Calculated effective hole mass, effective electron mass and band gap of crystals of 5 elements

The following table gives 17 crystals of 5 elements together with their effective hole mass, effective electron mass and band gap, as obtained from LDA calculations run in SIESTA 5.4.2. The structures themselves come from an earlier relaxation with PBE, not from the method used for the properties. Unlike the other columns, the mean atomic mass needs no calculation of this kind, since it is fixed by the formula.

| crystal | structure | hole mass (mₑ) | electron mass (mₑ) | mean atomic mass (u) | band gap (eV) |
|---|---|---|---|---|---|
| MgZn3Cd2Hg2Se8 | Cm | 0.108 | 0.04 | 92 | 0.4 |
| AlGa2In3AsP5 | P1 | 0.143 | 0.07 | 62 | 0.6 |
| MgZnCdHgSe4 | Aem2 | 0.163 | 0.06 | 90 | 0.6 |
| Al4GaInAs4P2 | Pmm2 | 0.199 | 0.10 | 55 | 1.3 |
| Al5GaIn6As2P10 | P1 | 0.200 | 0.10 | 56 | 1.0 |
| Mg3ZnCd2Hg2Se8 | Cm | 0.204 | 0.08 | 87 | 0.7 |
| Al2GaInAs2P2 | P3m1 | 0.267 | 0.10 | 56 | 0.7 |
| Sc2Al2GaInN6 | Amm2 | 0.605 | 0.28 | 34 | 0.7 |
| ZrHfSiGeO8 | I-4 | 1.504 | 1.54 | 42 | 3.9 |
| Rb2Al2BiSbO7 | P3m1 | 1.706 | 0.75 | 51 | 3.1 |
| KLiTaNbO6 | R3 | 1.731 | 0.83 | 42 | 2.4 |
| KBe2BCl2O3 | R32 | 1.964 | 0.48 | 21 | 5.3 |
| KBe2BH2O3 | R32 | 2.041 | 0.70 | 13 | 4.5 |
| HfZnCdGeO6 | R3 | 2.240 | 0.28 | 52 | 2.3 |
| NaLiTaNbO6 | R3 | 2.843 | 1.31 | 40 | 3.1 |
| MgZnSiGeO6 | R3 | 3.140 | 0.32 | 29 | 3.3 |
| HfSi4Ge2SnO16 | C2 | 3.323 | 0.81 | 34 | 3.6 |

The band gap ranges from 0.4 eV for MgZn3Cd2Hg2Se8 up to 5.3 eV for KBe2BCl2O3. If you sort the table by mean atomic mass, you will find that a higher mean atomic mass generally means a smaller band gap. Look at Rb2Al2BiSbO7 and Sc2Al2GaInN6 to see that the rule is not strict: Rb2Al2BiSbO7 has a higher mean atomic mass (51 u against 34 u), but a larger band gap (3.1 eV against 0.7 eV). It helps to split the table in two. Of the crystals, 9 contain oxygen, and their mean band gap is 3.5 eV, whereas the other crystals have a mean of 0.8 eV. With LDA, calculated band gaps tend to come out smaller than the measured values.